Maximum shift of a host atom, defect formation energy and outward shift of the neighbours for silicon vacancies in crystals that contain silicon: calculated values

Below, the maximum shift of a host atom, defect formation energy and outward shift of the neighbours are listed for 19 silicon vacancies in crystals that contain silicon. These values were obtained from calculations with SevenNet-0 in SevenNet.

```
crystal     crystal structure                                                                 defect  max. shift of a host atom (Å)  defect formation energy (eV)  mean outward shift of neighbours (Å)
Si4GeSn2C5                 Cm                             Si vacancy (site 4 of 4), cell of 23 atoms                          0.975                           4.6                                  0.53
WSiC2                  P6_3mc                                           Si vacancy, cell of 31 atoms                          0.412                           5.3                                  0.17
Si5Ge7                     C2                            Si vacancy (next to 4 Ge), cell of 35 atoms                          0.318                           1.3                                 -0.27
TaSiC2                    R3m                                           Si vacancy, cell of 27 atoms                          0.360                           5.0                                  0.35
CoNi2Si6                P-3m1                   Si vacancy (next to 1 Co and 3 Ni), cell of 35 atoms                          0.162                           0.6                                  0.12
TiSi                     Pnma                                           Si vacancy, cell of 31 atoms                          0.135                           1.8                                 -0.03
Si3Ge2SnN8                 Pm                             Si vacancy (site 1 of 3), cell of 27 atoms                          0.907                           9.2                                  0.43
CaSi2                    R-3m                                           Si vacancy, cell of 47 atoms                          0.122                           1.9                                 -0.12
SiGe7                   P-42m  Si vacancy, −1.5% biaxial strain in the (001) plane, cell of 31 atoms                          0.317                           0.9                                 -0.32
Si5Sn                     P-1                             Si vacancy (site 5 of 5), cell of 23 atoms                          2.257                           0.9                                 -0.59
Rh3Si2                  P-3m1   Si vacancy, −1% biaxial strain in the (0001) plane, cell of 29 atoms                          0.135                           2.8                                 -0.03
Si2Sn3                   R-3m                            Si vacancy (next to 4 Sn), cell of 29 atoms                          1.849                           0.2                                 -0.47
Mg2Si            antifluorite                                           Si vacancy, cell of 47 atoms                          0.034                           1.4                                 -0.03
TiSi2                    Fddd                                           Si vacancy, cell of 35 atoms                          0.114                           1.1                                 -0.02
Ni3PdSi4                   Pm                             Si vacancy (site 2 of 4), cell of 31 atoms                          0.227                           1.2                                  0.00
MgSiN2                 Pna2_1                                           Si vacancy, cell of 31 atoms                          0.269                          10.7                                  0.18
HfTiSi2O8               I-4m2                             Si vacancy (site 1 of 2), cell of 35 atoms                          1.136                          12.7                                  0.32
Si3Ge3N8                   Pm                             Si vacancy (site 1 of 3), cell of 27 atoms                          0.364                          10.9                                  0.14
SiSn                     R-3m                            Si vacancy (next to 4 Sn), cell of 31 atoms                          0.298                           0.5                                 -0.28
```

The defect formation energy and the outward shift of the neighbours broadly rise together: the crystals with a higher defect formation energy mostly have a larger outward shift of the neighbours. This does not hold for the Si vacancy in CaSi2 and the Si vacancy in CoNi2Si6. The defect formation energy of the Si vacancy in CaSi2 is higher (1.9 eV against 0.6 eV), but its outward shift of the neighbours is smaller, at -0.12 Å against 0.12 Å. The mean defect formation energy is 10.3 eV among the 3 crystals that contain nitrogen and 2.6 eV among the others. The defect formation energy ranges from 0.2 eV for the Si vacancy in Si2Sn3 to 12.7 eV for the Si vacancy in HfTiSi2O8. All defects are neutral, and the energies given are for atoms exchanged with the pure elements.